Below you will find 7 crystals of two elements. Their density of states at the Fermi level and mean nearest-neighbour distance were calculated with RPBE, and the unnamed code was the program used. Only the mean atomic mass is not calculated here. It is simply derived from the formula of each crystal.

```
crystal    structure  DOS at the Fermi level (states/eV per atom)  mean nearest-neighbour distance (Å)  mean atomic mass (u)
HfV2     cubic Laves                                          2.7                                 2.76                  93.5
ZrV2     cubic Laves                                          2.2                                 2.77                  64.4
TiSi2       fluorite                                          1.1                                 2.60                  34.7
NiSi2       fluorite                                          0.3                                 2.37                  38.3
TaV2     cubic Laves                                          1.9                                 2.68                  94.3
RuSi2       fluorite                                          0.9                                 2.47                  52.4
CoSi2       fluorite                                          0.4                                 2.33                  38.4
```

As a general pattern, the mean nearest-neighbour distance tends to be larger where the density of states at the Fermi level is higher. Some crystals may not follow it. Not every pair follows it. Compare HfV2 and ZrV2: the density of states at the Fermi level of HfV2 is 2.7 states/eV per atom, that of ZrV2 is 2.2 states/eV per atom, but for the mean nearest-neighbour distance we find 2.76 Å for HfV2 and 2.77 Å for ZrV2, so the mean nearest-neighbour distance of HfV2 is smaller. Looking down the column, ZrV2 has the largest mean nearest-neighbour distance in the table (2.77 Å), while CoSi2 has the smallest (2.33 Å).